# Band gaps for crystals of space group I-42m

The band gaps below were calculated for 14 crystals of space group I-42m with optB88-vdW, using SIESTA. Structural relaxation used a different method, PBEsol. Mean atomic mass comes from the formula, not from the calculations.

| crystal | band gap (eV) | mean atomic mass (u) |
|---|---|---|
| GaIn3Bi4 | 0.0 | 156.26 |
| La2WO6 | 4.1 | 61.96 |
| SrRu2PbO6 | 0.0 | 59.30 |
| Zr2HfSnO8 | 3.7 | 50.64 |
| Zr2HfNbO8 | 0.0 | 48.49 |
| La2CrO6 | 2.4 | 47.31 |
| Zr2HfVO8 | 0.0 | 44.99 |
| Zr2HfTiO8 | 3.4 | 44.73 |
| Zr2HfSiO8 | 4.0 | 43.08 |
| ScZr2CuO6 | 0.9 | 38.69 |
| NaLaTi2O6 | 2.1 | 35.36 |
| NaScZr2O6 | 3.1 | 34.64 |
| LiScZr2O6 | 3.0 | 33.03 |
| K3NbO8 | 2.8 | 28.18 |

Band gap and mean atomic mass are not clearly related in these data.